# Computed data for point defects in crystals that contain iron: density of states near the Fermi level and maximum atomic spin moment

Listed below are the density of states near the Fermi level and maximum atomic spin moment of 11 point defects in crystals that contain iron. All values were calculated with HSE06 in the unnamed code. Prior to these calculations, the structures were relaxed with PBEsol.

\begin{tabular}{lrrrr}
\hline
crystal & crystal structure & defect & DOS within 0.4 eV of the Fermi level (states/eV per atom) & max. spin moment of an atom (μB) \\
\hline
Zr6Al2Fe & P-62m & Fe-on-Zr antisite (13-fold site), cell of 27 atoms & 0.72 & 3.403 \\
Fe & fcc & far pair of Ir dopants, cell of 27 atoms & 0.50 & 3.013 \\
Fe11Si5 & Pm-3m & Ge-doped, cell of 32 atoms & 0.42 & 2.952 \\
FePd3 & Cu3Au type & Au-doped, cell of 32 atoms & 0.37 & 3.836 \\
Fe3Ge & P6\_3/mmc & Mn-doped, cell of 24 atoms & 0.36 & 3.493 \\
Fe6Ge2B & P-62m & Ge vacancy, cell of 26 atoms & 0.31 & 2.956 \\
Fe5SiB2 & I4/mcm & Al-doped, cell of 32 atoms & 0.28 & 2.797 \\
FeNi3 & Cu3Au type & Hf-doped, cell of 32 atoms & 0.26 & 3.479 \\
FeNiPt2 & P4/mmm & 25\% Co & 0.26 & 3.709 \\
FeCo2Si & Heusler & Ru-doped, cell of 32 atoms & 0.10 & 3.316 \\
Fe2Co3Ge & P-3m1 & Ni-doped, cell of 36 atoms & 0.10 & 3.325 \\
\hline
\end{tabular}

Across the table, the maximum atomic spin moment gives no clear indication of the density of states near the Fermi level.